Below are the volume per atom and density of 17 crystals that contain silver. The values are results of r2SCAN calculations carried out with VASP. The mean atomic mass is not a result of the calculations. It follows directly from the chemical formula.

```
crystal       structure  volume per atom (Å³)  mean atomic mass (u)  density (g/cm³)
ScInAg2S4          P2/m                 23.19                 62.97             4.51
ScAgGe            P-62m                 18.40                 75.15             6.78
Al8NiAg7          Pm-3m                 15.60                 64.35             6.85
NaAgBr2            P3m1                 25.14                 72.67             4.80
Al3Cu3Ag2          C2/m                 14.24                 60.92             7.10
Ag8SnSe6         Pmn2_1                 23.23                 97.03             6.94
Li2AgSn           F-43m                 17.51                 60.12             5.70
Mg2CdAg         Heusler                 19.20                 67.22             5.81
TaAg               Cmmm                 17.52                144.41            13.69
GaAgO2             P3m1                 11.61                 52.40             7.49
ScAgO2             R-3m                 13.87                 46.21             5.53
Cd4Ag5           I4/mmm                 18.74                109.89             9.74
AgAu3        Cu3Au type                 17.45                174.69            16.62
In2Ag3Au3         P-6m2                 18.41                143.02            12.90
ScAgSn     half-Heusler                 22.74                 90.51             6.61
Hf2InAgO6         I-42m                 12.56                 67.57             8.93
NaAgCl2          P4/nmm                 21.50                 50.44             3.90
```

The density ranges from 3.90 g/cm³ for NaAgCl2 to 16.62 g/cm³ for AgAu3. The density and the mean atomic mass tend to increase together: crystals with a higher density mostly have a higher mean atomic mass. GaAgO2 has a higher density than NaAgBr2 (7.49 g/cm³ against 4.80 g/cm³), but its mean atomic mass is lower (52.40 u against 72.67 u). Each atom in NaAgBr2 takes up 25.14 Å³, compared with 11.61 Å³ in GaAgO2. This is why NaAgBr2 has the lower density despite its heavier atoms.